# Degree of spin polarisation near the Fermi level and maximum atomic spin moment across crystals that contain cobalt

The table below lists the degree of spin polarisation near the Fermi level and maximum atomic spin moment of 15 crystals that contain cobalt, calculated with PBEsol in SIESTA. The geometries are taken from an earlier relaxation carried out with PBE. Mean atomic masses are listed for reference. They follow from the formulas rather than from the calculations.

| crystal | degree of spin polarisation (%) | mean atomic mass (u) | max. spin moment of an atom (μB) |
|---|---|---|---|
| Cd3CoAgAu3 (P4mm) | 48.86 | 136.87 | 1.5 |
| CoNi2Pt (R3m) | 72.97 | 92.85 | 1.8 |
| InCo2Sb (P2_1) | 49.42 | 88.61 | 0.8 |
| TiTaCo6 (P4/mmm) | 60.05 | 72.80 | 1.0 |
| Co4CuRu (C2/m) | 32.92 | 66.72 | 1.5 |
| CoPd3B2 (Fmm2) | 31.54 | 66.64 | 1.2 |
| MnGaCo2 (Heusler) | 66.26 | 60.63 | 2.7 |
| Fe2CoCu (Pmmm) | 62.15 | 58.54 | 2.6 |
| FeCoNi (I4mm) | 77.39 | 57.82 | 2.8 |
| MnFe5Co (Cm) | 40.97 | 56.16 | 2.4 |
| TiCo2 (cubic Laves) | 15.85 | 55.24 | 0.5 |
| ZnCdCo2O4 (Cm) | 95.22 | 44.96 | 2.6 |
| Fe3CoB2 (Fmm2) | 19.79 | 41.35 | 2.0 |
| MnCoB2 (Pmn2_1) | 45.38 | 33.87 | 1.7 |
| Al4Co (R-3m) | 17.92 | 33.37 | 0.6 |

The degree of spin polarisation near the Fermi level ranges from 15.85 % for TiCo2 to 95.22 % for ZnCdCo2O4. As a rule, though with exceptions, a crystal whose maximum atomic spin moment is larger also has a higher degree of spin polarisation near the Fermi level. Not every pair follows it, however. For Fe3CoB2 the maximum atomic spin moment is 2.0 μB and for InCo2Sb it is 0.8 μB, so Fe3CoB2 has the larger maximum atomic spin moment, but its degree of spin polarisation near the Fermi level of 19.79 % is lower than the 49.42 % found for InCo2Sb. A mean degree of spin polarisation near the Fermi level of 32.24 % is found for the 3 crystals that contain boron, compared with 53.33 % for all other entries.